The table below lists the density, mean nearest-neighbour distance and net spin moment per atom of 6 crystals that contain niobium, all calculated with LDA in SIESTA 5.4.2.

```
crystal	density (g/cm³)	mean nearest-neighbour distance (Å)	net moment per atom (μB)
Ti2NbVS8 (Pmmm)	3.737	2.334	0.00
Ti2NbVO8 (Pmmm)	4.916	1.945	0.13
Ti2NbVO8 (C2/m)	4.921	1.944	0.16
NbVO4 (I-4m2)	4.947	1.959	0.30
NbVCr2O8 (Pmmm)	5.294	1.906	0.49
ZrHfTiNbO8 (P2)	5.799	1.980	0.03
```

The net spin moment per atom and the mean nearest-neighbour distance tend to move in opposite directions: where the net spin moment per atom is larger, the mean nearest-neighbour distance is usually smaller. A case that runs against it is NbVO4, whose net spin moment per atom of 0.30 μB exceeds the 0.13 μB of Ti2NbVO8 (Pmmm), while its mean nearest-neighbour distance of 1.959 Å is larger than the value for Ti2NbVO8 (Pmmm), 1.945 Å. The mean nearest-neighbour distance ranges from 1.906 Å for NbVCr2O8 up to 2.334 Å for Ti2NbVS8. The calculations use LDA, which usually gives slightly smaller volumes than measured and therefore slightly higher densities.